9 films that contain silicon are listed below with their work function and density of states near the Fermi level. All values were calculated with vdW-DF-cx in SIESTA 5.4.2. The crystal structures were relaxed beforehand with r2SCAN.

| crystal | crystal structure | film | work function (eV) | DOS within 0.2 eV of the Fermi level (states/eV per atom) |
|---|---|---|---|---|
| TaWSi(010) | Ima2 | 12.0 Å | 3.68 | 0.72 |
| TiNiSiGe(100) | Pmn2_1 | 3.8 Å | 4.44 | 0.62 |
| TiSi(110) | Pnma | 7.9 Å | 3.92 | 0.66 |
| HfNi2Si(001) | Pmma | 12.1 Å | 3.56 | 0.74 |
| TiIrSi2(010) | Pmc2_1 | 9.3 Å | 4.63 | 0.67 |
| NbWSi4(100) | Cmmm | 6.9 Å | 4.12 | 0.81 |
| ZrNi2Si2(100) | I4/mmm | 9.3 Å | 4.40 | 0.71 |
| PdPtSi(100) | I-4m2 | 12.1 Å | 5.02 | 0.31 |
| Si7C(100) | C2/m | 11.2 Å | 4.37 | 0.34 |

For NbWSi4(100) the density of states near the Fermi level is 0.81 states/eV per atom, the highest density of states near the Fermi level listed. For PdPtSi(100) it is 0.31 states/eV per atom, the lowest density of states near the Fermi level listed. A higher density of states near the Fermi level mostly goes with a smaller work function in this table. One case against the trend: for TiIrSi2(010) the density of states near the Fermi level is 0.67 states/eV per atom and the work function is 4.63 eV, for Si7C(100) the density of states near the Fermi level is 0.34 states/eV per atom and the work function is 4.37 eV. The higher density of states near the Fermi level here comes with the larger work function. NbWSi4(100) and TaWSi(010) also go against the tendency. The density of states near the Fermi level of NbWSi4(100) is higher (0.81 states/eV per atom vs. 0.72 states/eV per atom), but its work function (4.12 eV) is larger than that of TaWSi(010) (3.68 eV).